I ran PBE+D4 calculations in CP2K 2026.2 for 10 crystals that contain selenium. The table gives their volume per atom, Debye temperature and Poisson's ratio.

| crystal | volume per atom (Å³) | elastic Debye temperature (K) | Poisson's ratio |
|---|---|---|---|
| CuSe (zinc blende) | 20.309 | 157 | 0.443 |
| La2Se2S (P-6m2) | 34.427 | 154 | 0.409 |
| Cd4SeS3 (P-43m) | 26.392 | 196 | 0.377 |
| Cd4Se3S (P-43m) | 28.117 | 179 | 0.374 |
| CdSe (zinc blende) | 28.883 | 174 | 0.374 |
| Cd2SeS (P-4m2) | 27.243 | 189 | 0.373 |
| Zn3HgSe2S2 (P3m1) | 22.798 | 241 | 0.334 |
| Zn2SeS (P-4m2) | 21.177 | 303 | 0.313 |
| Li2Se (antifluorite) | 17.463 | 392 | 0.194 |
| Li4SeS (R-3m) | 16.444 | 466 | 0.185 |

Crystals with a higher Debye temperature mostly have a lower Poisson's ratio. It is a tendency, not a strict rule. Cd4SeS3 and Cd4Se3S go against this. Cd4SeS3 has the higher Debye temperature, 196 K against 179 K. Yet its Poisson's ratio is higher, 0.377 against 0.374.